Below are calculated values for 7 crystals of space group I-4m2 that contain germanium. The table gives the volume per atom and density, computed with MACE-MPA-0 in MACE 0.3.16. The calculations do not give the mean atomic mass. It is derived from the formula of each crystal.

| crystal | volume per atom (Å³) | density (g/cm³) | mean atomic mass (u) |
|---|---|---|---|
| GeSb2Te4 | 32.09 | 6.11 | 118 |
| Sc2GeTe2Se2 | 26.70 | 5.11 | 82 |
| GeSb2Se4 | 26.50 | 5.66 | 90 |
| GeSb2S4 | 23.43 | 4.50 | 63 |
| GaGe | 19.15 | 6.17 | 71 |
| Ge5C | 18.82 | 5.52 | 63 |
| YTaSiGeO8 | 11.91 | 5.79 | 42 |

The volume per atom and the mean atomic mass tend to rise together. A larger volume per atom usually comes with a higher mean atomic mass. Sc2GeTe2Se2 and GeSb2Se4 go against this. Sc2GeTe2Se2 has a larger volume per atom (26.70 Å³ against 26.50 Å³), yet its mean atomic mass is lower (82 u against 90 u).